## How films that contain lead compare in band gap and mean nearest-neighbour distance

The table below lists the band gap and mean nearest-neighbour distance of 15 films that contain lead, all calculated with PBE in the unnamed plane-wave code.

| crystal | crystal structure | film | band gap (eV) | mean nearest-neighbour distance (Å) |
|---|---|---|---|---|
| AuPdSnPb(11-20) | – | 8 Å, Pb at the surface | 0.0 | 2.77 |
| Pb4SeS3(11-20) | R-3m | 10.7 Å | 0.2 | 2.84 |
| AuPtSn4Pb4(010) | – | 12 Å, Pb at the surface | 0.0 | 2.85 |
| Al3Au4Pb(100) | – | 13 Å, Pb at the surface | 0.0 | 2.64 |
| CdPbTeS(11-20) | R3m | 8.5 Å | 1.8 | 2.61 |
| Sr3Hg2PbCl12(11-20) | – | 8 Å, Hg at the surface | 2.3 | 2.69 |
| Pb2SeS(110) | P4mm | 15.3 Å | 0.8 | 2.85 |
| BaAu2PbO4(010) | C2/m | 9.5 Å | 0.0 | 2.09 |
| PbBi(110) | P4/mmm | 12.5 Å | 0.0 | 3.43 |
| Pb4TeSeS2(11-20) | R3m | 6.6 Å | 0.7 | 2.76 |
| SiGe2Pb(11-20) | R3m | 12.7 Å | 0.0 | 2.52 |
| SnPb3Te3Se(110) | P4/mmm | 6.4 Å | 0.9 | 2.97 |
| GePb4C3(11-20) | P3m1 | 5.9 Å | 0.0 | 2.04 |
| Sr3Ca2PbCl12(11-20) | – | 8 Å, Ca at the surface | 4.0 | 2.90 |
| Sn4PbTe2S3(11-20) | R3m | 4.3 Å | 1.2 | 2.75 |

The mean nearest-neighbour distance ranges from 2.04 Å for GePb4C3(11-20) up to 3.43 Å for PbBi(110). The band gap and the mean nearest-neighbour distance show no clear relation in this table.